The 17 crystals that contain carbon in the table are listed with their electron–phonon coupling constant, mean nearest-neighbour distance, c-axis phonon-limited resistivity at 300 K and c-axis product of resistivity and mean free path. These were obtained from calculations with r2SCAN in the unnamed code.

```
crystal   structure  electron–phonon coupling λ  mean nearest-neighbour distance (Å)  c-axis phonon-limited resistivity at 300 K (μΩ cm)  c-axis product of resistivity and mean free path (×10⁻¹⁶ Ω m²)
ZrTiC2         R-3m                       0.225                                 2.24                                                  15                                                           24.12
Zr2C      CdI2 type                       0.257                                 2.30                                                  48                                                           36.95
Hf2GaC         R-3m                       0.317                                 2.43                                                  45                                                           40.46
W2SiC         P-6m2                       0.328                                 2.30                                                  12                                                           10.64
Ta3C2          R-3m                       0.377                                 2.19                                                   9                                                            9.07
V2AlC           R3m                       0.406                                 2.19                                                  68                                                           31.36
TiTaC2         R-3m                       0.542                                 2.20                                                  15                                                            9.21
TaMo2CN2       P3m1                       0.639                                 2.18                                                  42                                                           20.64
ZrNbC2         R-3m                       0.646                                 2.28                                                  21                                                           10.15
HfTa2C3       P-3m1                       0.660                                 2.25                                                  21                                                           12.08
NbW2CN2        P3m1                       0.701                                 2.18                                                  40                                                           17.82
Hf2C           R-3m                       0.709                                 2.27                                                  52                                                           13.88
ZrTaCN          R3m                       0.713                                 2.23                                                  29                                                           14.33
VWC2          P-3m1                       0.726                                 2.14                                                  30                                                            8.00
TiNbCN          R3m                       0.734                                 2.16                                                  34                                                           13.64
HfTaCN          R3m                       0.841                                 2.23                                                  36                                                           14.44
TaNbCN          R3m                       0.944                                 2.19                                                  66                                                           22.09
```

In the table, Hf2GaC has the largest c-axis product of resistivity and mean free path, at 40.46 ×10⁻¹⁶ Ω m², and VWC2 has the smallest c-axis product of resistivity and mean free path, at 8.00 ×10⁻¹⁶ Ω m². In most cases, a crystal whose c-axis product of resistivity and mean free path is larger also has a higher c-axis phonon-limited resistivity at 300 K. An exception: ZrTiC2, with a larger c-axis product of resistivity and mean free path than Hf2C (24.12 ×10⁻¹⁶ Ω m² against 13.88 ×10⁻¹⁶ Ω m²), has a c-axis phonon-limited resistivity at 300 K of 15 μΩ cm, which is lower than the 52 μΩ cm of Hf2C. Another counterexample: the c-axis product of resistivity and mean free path is larger for W2SiC (10.64 ×10⁻¹⁶ Ω m²) than for VWC2 (8.00 ×10⁻¹⁶ Ω m²), whereas the c-axis phonon-limited resistivity at 300 K is lower for W2SiC (12 μΩ cm) than for VWC2 (30 μΩ cm).